Crystals that contain sodium and their elastic constant C12, Poisson's ratio, volume per atom and longitudinal speed of sound

The elastic constant C12, Poisson's ratio, volume per atom and longitudinal speed of sound given below for 11 crystals that contain sodium were obtained from MACE-MPA-0 calculations performed with MACE.

```
crystal,structure,C12 (GPa),Poisson's ratio,volume per atom (Å³),longitudinal speed of sound (km/s)
NaTi2BiO6,P4/mmm,95.4,0.2885,11.894,6.9
K3NaTe2O6,P-3,24.4,0.2741,19.222,3.6
NaLi2Pb,Heusler,19.6,0.2210,22.088,3.5
Cs2NaLaCl6,P4/mmm,12.5,0.2722,35.304,3.0
NaPb,P4/mmm,16.6,0.2904,29.196,2.5
Na2Li2TaNb3O12,R3,48.8,0.2806,11.900,5.6
NaF,rock salt,19.7,0.2077,13.320,5.4
Na2TaNbO6,R-3,68.0,0.3258,12.309,6.0
NaYBiI,P4/mmm,39.7,0.2864,32.924,3.2
NaNdBiI,P4/mmm,36.0,0.2991,34.792,3.1
NaScZr2O6,Fm-3m,75.3,0.3060,14.231,7.9
```

In most cases, a crystal whose longitudinal speed of sound is higher also has an elastic constant C12 that is higher. NaF and NaYBiI depart from this trend: NaF has the higher longitudinal speed of sound (5.4 km/s against 3.2 km/s), yet its elastic constant C12 is lower (19.7 GPa against 39.7 GPa). A comparison of NaLi2Pb with NaNdBiI gives a further counter-example. Despite its higher longitudinal speed of sound (3.5 km/s, against 3.1 km/s for NaNdBiI), NaLi2Pb shows an elastic constant C12 of 19.6 GPa, which is lower than the value of 36.0 GPa obtained for NaNdBiI. The mean elastic constant C12 is 62.4 GPa for the 5 crystals that contain oxygen and 24.0 GPa for those that do not. The values of elastic constant C12 span the interval between 12.5 GPa, for Cs2NaLaCl6, and 95.4 GPa, for NaTi2BiO6.